Elastic constant C11, bulk modulus, density and elastic constant C13 of crystals of three elements

Below are the elastic constant C11, bulk modulus, density and elastic constant C13 for 14 crystals of three elements. All values were calculated with SevenNet-l3i5 using SevenNet 0.13.0.

<table>
<tr><th>crystal</th><th>C11 (GPa)</th><th>bulk modulus (GPa)</th><th>density (g/cm³)</th><th>C13 (GPa)</th></tr>
<tr><td>CaCuSe2 (P4/mmm)</td><td>114</td><td>48</td><td>4.690</td><td>15.5</td></tr>
<tr><td>Ga5InAs6 (P31m)</td><td>93</td><td>54</td><td>5.106</td><td>31.0</td></tr>
<tr><td>TlCu3O2 (R-3m)</td><td>66</td><td>53</td><td>7.173</td><td>43.0</td></tr>
<tr><td>ZrGe3Sn4 (P3m1)</td><td>63</td><td>55</td><td>5.425</td><td>52.8</td></tr>
<tr><td>MnZnO2 (P3m1)</td><td>123</td><td>95</td><td>4.775</td><td>76.4</td></tr>
<tr><td>MgSnO3 (R32)</td><td>250</td><td>144</td><td>5.415</td><td>84.7</td></tr>
<tr><td>Mn2CoO3 (P-3m1)</td><td>209</td><td>140</td><td>5.498</td><td>101.6</td></tr>
<tr><td>ScInO3 (R3c)</td><td>266</td><td>160</td><td>5.475</td><td>110.3</td></tr>
<tr><td>Al4Co3Pt (P4/mmm)</td><td>231</td><td>183</td><td>8.075</td><td>161.3</td></tr>
<tr><td>TiMnN2 (P6_3/mmc)</td><td>430</td><td>254</td><td>6.080</td><td>168.1</td></tr>
<tr><td>TaNbC (P3m1)</td><td>352</td><td>236</td><td>11.151</td><td>176.1</td></tr>
<tr><td>NbCrC (P3m1)</td><td>274</td><td>211</td><td>7.070</td><td>180.7</td></tr>
<tr><td>Ta4VC5 (R-3m)</td><td>529</td><td>319</td><td>12.781</td><td>235.0</td></tr>
<tr><td>HfMoN (P3m1)</td><td>391</td><td>280</td><td>11.841</td><td>243.3</td></tr>
</table>

A higher elastic constant C13 mostly goes with a higher density in this table. The tendency does not hold for ScInO3 and TlCu3O2: ScInO3 has the higher elastic constant C13, 110.3 GPa against 43.0 GPa, but a lower density, 5.475 g/cm³ against 7.173 g/cm³. A mean density of 10.334 g/cm³ is found for the 3 crystals that contain carbon, and one of 6.323 g/cm³ for the others. Of all the crystals listed, Ta4VC5 has the highest density (12.781 g/cm³) and CaCuSe2 the lowest (4.690 g/cm³).